The lattice parameter b and lattice parameter a of 9 crystals of space group Pc that contain oxygen fill the table below. None of these numbers is measured. UPET computes them all with PET-OMat-S.

\begin{tabular}{lrr}
\hline
crystal & b (Å) & a (Å) \\
\hline
TiVO4 & 4.5991 & 5.494 \\
TiNbO4 & 4.7867 & 5.655 \\
ZrVO4 & 4.9663 & 4.987 \\
ZrTiO4 & 4.9991 & 5.010 \\
HfWO4 & 5.0305 & 5.195 \\
HfWN2O2 & 5.0913 & 5.085 \\
HfNbO4 & 5.1773 & 5.136 \\
ZrWO4 & 5.1940 & 5.204 \\
MgZn3O4 & 5.6989 & 6.208 \\
\hline
\end{tabular}

The lattice parameter a ranges from 4.987 Å for ZrVO4 up to 6.208 Å for MgZn3O4. This set of crystals reveals no clear connection between the lattice parameter a and the lattice parameter b. Among the crystals, 3 contain zirconium. Their mean lattice parameter a is 5.067 Å, against 5.462 Å for all the others.